## Calculated density of states near the Fermi level and mean nearest-neighbour distance for crystals that contain yttrium

For 10 crystals that contain yttrium I computed the density of states near the Fermi level and mean nearest-neighbour distance with WC in Quantum ESPRESSO, and the results are collected in the table below. The mean atomic mass in the table is not a calculated result but follows directly from the formula.

```
crystal	DOS within 0.2 eV of the Fermi level (states/eV per atom)	mean nearest-neighbour distance (Å)	mean atomic mass (u)
YNi2B2C (I4/mmm)	0.5	1.8473	39.99
Y3TiN4 (Cmmm)	0.2	2.2843	46.33
Y3ZrN4 (Cmmm)	0.1	2.3469	51.75
YAl2Si2 (P-3m1)	0.3	2.5879	39.81
YGa2 (P6/mmm)	0.4	2.6533	76.12
YAg3 (Fm-3m)	0.6	2.9436	103.13
YTe (rock salt)	0.6	3.0444	108.25
YSb (rock salt)	0.1	3.0601	105.33
YTl3 (Cu3Au type)	0.5	3.3114	175.51
YPb3 (Cu3Au type)	0.6	3.3992	177.63
```

Looking at the mean nearest-neighbour distance, the extremes are YPb3 at 3.3992 Å and YNi2B2C at 1.8473 Å. There is a general tendency for the mean nearest-neighbour distance to be larger where the mean atomic mass is higher, with some exceptions. The trend breaks for Y3TiN4 relative to YAl2Si2, where a higher mean atomic mass (46.33 u rather than 39.81 u) comes with a mean nearest-neighbour distance that is smaller, namely 2.2843 Å rather than 2.5879 Å. YNi2B2C and YAl2Si2 have nearly the same mean atomic mass (39.99 u and 39.81 u), yet their mean nearest-neighbour distance differs clearly, at 1.8473 Å and 2.5879 Å.